Band gap and effective hole mass across crystals that contain tin

The table below lists 15 crystals that contain tin with their band gap and effective hole mass, all calculated with mBJ in VASP. The crystal structures used here had been relaxed beforehand with PBEsol.

| crystal | structure | band gap (eV) | hole mass (mₑ) |
|---|---|---|---|
| Sr2TiSnS6 | P-3m1 | 0.87 | 0.6 |
| K2Sn2Se5 | C2/c | 1.54 | 1.0 |
| Mg2SnS3 | P-3m1 | 1.56 | 0.6 |
| Sn4SeS7 | R3m | 1.71 | 1.1 |
| TiGe2SnO6 | P4/mmm | 2.55 | 1.5 |
| K2SnSe3 | P-1 | 2.58 | 1.2 |
| SiSn3O8 | R-3 | 2.62 | 2.4 |
| SiGeSn6O16 | Immm | 2.69 | 2.0 |
| Mg2SiSnN4 | I-4 | 3.29 | 1.3 |
| ZrSnPb2O6 | I4mm | 3.39 | 0.8 |
| Sr2SnS4 | Ama2 | 3.45 | 1.4 |
| Si2SnCO8 | Immm | 3.84 | 2.0 |
| ZrSi2SnO8 | I-4m2 | 4.49 | 2.8 |
| ZnSi2SnO7 | C2 | 4.67 | 2.0 |
| Si3SnO8 | Imm2 | 4.85 | 1.6 |

Crystals with a larger effective hole mass mostly have a larger band gap as well, although this is a tendency rather than a strict rule. Not every pair follows this. Although TiGe2SnO6 has a larger effective hole mass than ZrSnPb2O6 (1.5 mₑ against 0.8 mₑ), its band gap is smaller (2.55 eV against 3.39 eV).